PBEsol+D3 calculations in SIESTA supplied the band gap and density of the 8 crystals with the rock-salt structure in the following table. The mean atomic mass is fixed by the composition and is not an outcome of the calculations.

| crystal | mean atomic mass (u) | band gap (eV) | density (g/cm³) |
|---|---|---|---|
| AlN | 20.49 | 4.6 | 4.127 |
| SrO | 51.81 | 3.1 | 5.182 |
| KF | 29.05 | 6.2 | 2.621 |
| RbF | 52.23 | 5.7 | 4.032 |
| CsF | 75.95 | 5.4 | 4.880 |
| SrSe | 83.30 | 2.3 | 4.706 |
| NaF | 20.99 | 6.3 | 2.871 |
| CsCl | 84.18 | 5.0 | 3.433 |

Of the crystals in the table, NaF has the largest band gap, at 6.3 eV, and SrSe the smallest, at 2.3 eV. On the whole, the band gap is smaller where the density is higher. The tendency fails for CsF relative to AlN: the density is higher for CsF (4.880 g/cm³, as against 4.127 g/cm³), whereas the band gap is larger (5.4 eV, as against 4.6 eV). Each step down the group gives a lower value of band gap: NaF 6.3 eV, KF 6.2 eV, RbF 5.7 eV, CsF 5.4 eV.